## Comparing lattice parameter b and density across crystals of space group P2/m that contain sulfur

In this section we compare 15 crystals of space group P2/m that contain sulfur. With r2SCAN+D3(BJ) in GPAW 26.7.0, we calculate their lattice parameter b and density, which the table lists.

| crystal | b (Å) | density (g/cm³) |
|---|---|---|
| TaReW2S8 | 3.237 | 7.56 |
| Mo2Se3S | 3.267 | 6.45 |
| TaNb2ReS8 | 3.312 | 5.87 |
| AlCdS2Cl | 3.442 | 3.55 |
| TaPtS4 | 3.509 | 7.04 |
| TaSnS4 | 3.531 | 5.41 |
| Hf3NbS8 | 3.557 | 5.70 |
| TiPtTe2S2 | 3.592 | 6.64 |
| HfSnS4 | 3.634 | 5.16 |
| HfSeS | 3.688 | 6.76 |
| PtSnSe2S2 | 3.697 | 6.60 |
| Hf2TeSeS2 | 3.724 | 6.78 |
| HfSnTe2S2 | 3.742 | 6.11 |
| Sn2Se3S | 3.783 | 5.53 |
| PtSnTe2S2 | 3.850 | 6.84 |

The lattice parameter b ranges from 3.237 Å for TaReW2S8 up to 3.850 Å for PtSnTe2S2. We find no clear connection between the density and the lattice parameter b of these crystals. If we split the table, the 4 crystals that contain tantalum reach a mean lattice parameter b of 3.397 Å, and the rest reach 3.634 Å.